Results for the density, lattice parameter a and band gap of crystals of space group C2/c

For 7 crystals of space group C2/c, the density, lattice parameter a and band gap were computed at the revPBE level with SIESTA 5.4.2. The values are given in the table.

| crystal | density (g/cm³) | a (Å) | band gap (eV) |
|---|---|---|---|
| Cr2F5 | 3.518 | 8.0859 | 0.239 |
| CaAg2O2 | 4.979 | 8.8127 | 1.319 |
| Cu2PbO2 | 7.436 | 8.3973 | 0.702 |
| PtRu2 | 15.148 | 8.2705 | 0.000 |
| NaBiO2 | 6.645 | 7.2693 | 1.093 |
| RhRu2 | 12.027 | 8.2088 | 0.000 |
| CrSeO4 | 3.308 | 8.3599 | 0.197 |

The values gave no indication of a clear link between the lattice parameter a and the band gap. Among these crystals, the lattice parameter a was largest for CaAg2O2, with 8.8127 Å, and smallest for NaBiO2, with 7.2693 Å.